### A table of density of states near the Fermi level, surface energy and work function for films with (001) faces

Here, 11 films with (001) faces are listed with their density of states near the Fermi level, surface energy and work function. Each value was computed with PBEsol in Quantum ESPRESSO 7.5.

```
crystal       crystal structure    film  DOS within 0.2 eV of the Fermi level (states/eV per atom)  surface energy (J/m²)  work function (eV)
Ti(001)                     fcc  10.3 Å                                                      1.936                   1.77                 4.1
Ni2Pd(001)                 C2/c   6.3 Å                                                      1.843                   1.97                 5.2
Ir(001)                     fcc  13.4 Å                                                      1.082                   3.41                 5.7
V(001)                      bcc   8.9 Å                                                      1.028                   2.67                 3.9
Rh3Te4(001)                C2/m   5.9 Å                                                      0.874                   1.23                 4.8
ScC(001)              rock salt  13.9 Å                                                      0.754                   1.48                 4.4
TiNiSi2(001)               Pmmn  14.5 Å                                                      0.598                   1.39                 3.6
Zn2Al3(001)                C2/m   6.0 Å                                                      0.421                   1.07                 4.3
ZrAgGe(001)              I4/mmm  21.5 Å                                                      0.412                   1.67                 3.6
AlPt(001)                 P2_13  12.2 Å                                                      0.244                   1.66                 4.6
LaBi(001)             rock salt   9.8 Å                                                      0.130                   0.54                 3.6
```

Of all crystals in the table, Ir(001) has the highest surface energy, at 3.41 J/m². LaBi(001) has the lowest surface energy, at 0.54 J/m². In most cases, a higher density of states near the Fermi level goes with a higher surface energy. The trend does not hold for Rh3Te4(001) and ZrAgGe(001). Rh3Te4(001) has a density of states near the Fermi level of 0.874 states/eV per atom, while ZrAgGe(001) has 0.412 states/eV per atom. However, Rh3Te4(001) has a surface energy of 1.23 J/m², which is lower than the 1.67 J/m² of ZrAgGe(001).